Listed here are 12 crystals of three elements with their densities of states near the Fermi level. The values were calculated with r2SCAN+SOC, using the unnamed plane-wave code. All structures used here had first been relaxed with PBEsol. The column of mean atomic mass is fixed by the formula of each crystal and is not a computed result.

| crystal | DOS within 0.2 eV of the Fermi level (states/eV per atom) | mean atomic mass (u) |
|---|---|---|
| Si5Ge4C (R3m) | 0.06 | 44.3 |
| ZrHf3C4 (P4/mmm) | 0.12 | 84.3 |
| PtIrSi2 (P2_1/m) | 0.12 | 110.9 |
| InPb4Te5 (I4/mmm) | 0.20 | 158.2 |
| NiPtSi2 (Pmc2_1) | 0.22 | 77.5 |
| AgPbAs (P4_2/mmc) | 0.23 | 130.0 |
| TiTaC2 (R-3m) | 0.27 | 63.2 |
| CuAuSb (Pmm2) | 0.34 | 127.4 |
| TaAl6W (C2/m) | 0.38 | 65.8 |
| Ga4Sn3Pb (I-42m) | 0.44 | 105.3 |
| HfTiB2 (Pmn2_1) | 0.45 | 62.0 |
| Ba6InAg (P-6m2) | 1.32 | 130.8 |

At one end of the range stands Ba6InAg, with a density of states near the Fermi level of 1.32 states/eV per atom. At the other stands Si5Ge4C, with 0.06 states/eV per atom. Within this set, knowing the density of states near the Fermi level of a crystal says little about its mean atomic mass.